### Defect formation energy, maximum gap near the Fermi level and maximum shift of a host atom: values for tin interstitials

Listed here are 9 tin interstitials with their defect formation energy, maximum gap near the Fermi level and maximum shift of a host atom. The values were calculated with PBEsol, using VASP 6.6.1.

| crystal | crystal structure | defect | defect formation energy (eV) | max. gap near the Fermi level (eV) | max. shift of a host atom (Å) |
|---|---|---|---|---|---|
| Zn3CdSn2O8 | Imm2 | Sn interstitial, cell of 29 atoms | 3.842 | 0.53 | 1.73 |
| SiGe2SnO8 | C2 | Sn interstitial, cell of 25 atoms | 0.676 | 1.90 | 0.67 |
| Ba2TiSnO6 | Fm-3m | Sn interstitial, cell of 31 atoms | 8.724 | 0.82 | 1.20 |
| SiGe2Sn3N8 | Pm | Sn interstitial, cell of 29 atoms | 2.163 | 1.09 | 0.57 |
| SnC | P3m1 | Sn interstitial, cell of 31 atoms | 5.968 | 0.23 | 0.92 |
| Mg2SiSnN4 | I-4 | Sn interstitial, cell of 33 atoms | 7.754 | 0.40 | 1.66 |
| Ge5SnN8 | Pm | Sn interstitial, cell of 29 atoms | 2.678 | 0.84 | 1.15 |
| SiGeSn2O8 | C2 | Sn interstitial, cell of 25 atoms | 0.591 | 1.17 | 0.71 |
| Si5SnN8 | Pm | Sn interstitial, cell of 29 atoms | 3.904 | 1.44 | 0.90 |

At one end of the range stands the Sn interstitial in SiGe2SnO8, with a maximum gap near the Fermi level of 1.90 eV. At the other stands the Sn interstitial in SnC, with 0.23 eV. As a rule, though not without exceptions, the crystals whose maximum shift of a host atom is larger have the smaller maximum gap near the Fermi level. Compared with the Sn interstitial in SnC, the Sn interstitial in Zn3CdSn2O8 has the larger maximum shift of a host atom (1.73 Å against 0.92 Å) and yet the larger maximum gap near the Fermi level (0.53 eV against 0.23 eV). All defects are taken as neutral, with energies referred to exchange of atoms with the pure elements.